Here we collect the work function and density of states near the Fermi level of 12 films that contain copper. The values come from calculations with PBE, run in VASP. A separate relaxation with PBEsol gave the crystal structures used here.

| crystal | crystal structure | film | work function (eV) | DOS within 0.2 eV of the Fermi level (states/eV per atom) |
|---|---|---|---|---|
| CuSe2(001) | Pa-3 | 12.1 Å | 4.940 | 0.567 |
| CoCu2(100) | C2/m | 18.4 Å | 4.882 | 0.937 |
| AlNiCuRh(110) | Pmm2 | 4.3 Å | 4.861 | 0.998 |
| Al2CuRh(110) | P4/mmm | 4.2 Å | 4.718 | 0.583 |
| Al2NiCuPt(11-20) | P3m1 | 6.1 Å | 4.611 | 0.454 |
| NiCuAg4Sn2(100) | – | 9 Å, Cu at the surface | 4.577 | 0.453 |
| Al2Cu(101) | I4/mcm | 9.4 Å | 4.527 | 0.392 |
| NiCu(11-20) | R-3m | 7.4 Å | 4.519 | 1.207 |
| CuIr(11-20) | WC type | 4.0 Å | 4.482 | 1.096 |
| MgAl2Cu(001) | Cmcm | 14.1 Å | 4.277 | 0.377 |
| CuSn4(110) | Ccce | 8.3 Å | 4.022 | 0.399 |
| LaCu2(11-20) | P6/mmm | 10.7 Å | 3.357 | 0.817 |

The work function and the density of states near the Fermi level show no clear relation in this table. The lowest density of states near the Fermi level belongs to MgAl2Cu(001) (0.377 states/eV per atom). The highest belongs to NiCu(11-20) (1.207 states/eV per atom).